The data cover 12 crystals of space group Cm that contain arsenic. Their volume per atom and band gap were computed in VASP 6.6.1 at the PBEsol level. No calculation was needed for the mean atomic mass. The formula determines it.

| crystal | volume per atom (Å³) | band gap (eV) | mean atomic mass (u) |
|---|---|---|---|
| GaIn3Sb3As | 31.4 | 0.00 | 106.80 |
| Al2Ga4SbAs5 | 23.7 | 0.15 | 69.10 |
| RbKY2Cd2As4 | 26.4 | 0.72 | 82.69 |
| In6SbAs5 | 29.3 | 0.00 | 98.77 |
| B6AsN5 | 7.0 | 0.24 | 17.48 |
| Al5InAs3P3 | 22.4 | 1.17 | 47.28 |
| VZnAsO6 | 12.2 | 2.18 | 31.92 |
| Al5GaAs4P2 | 22.0 | 1.32 | 47.19 |
| Al3InAs3P | 23.4 | 1.31 | 56.44 |
| Al3In5As4P4 | 24.7 | 0.63 | 67.41 |
| In6Sb2As2PN | 27.0 | 0.00 | 93.94 |
| In4BSb3As2 | 28.2 | 0.00 | 98.52 |

GaIn3Sb3As has the largest volume per atom, with 31.4 Å³. B6AsN5 has the smallest, with 7.0 Å³. In most cases, the crystal with the larger volume per atom also has the higher mean atomic mass. Some pairs break this pattern. Al3In5As4P4 and Al2Ga4SbAs5 form an exception. The volume per atom of Al3In5As4P4 is 24.7 Å³, against 23.7 Å³ for Al2Ga4SbAs5. The mean atomic mass of Al3In5As4P4 is 67.41 u, which is lower than the 69.10 u of Al2Ga4SbAs5. For the 7 crystals that contain indium, the volume per atom averages 26.6 Å³. For all others it averages 18.3 Å³.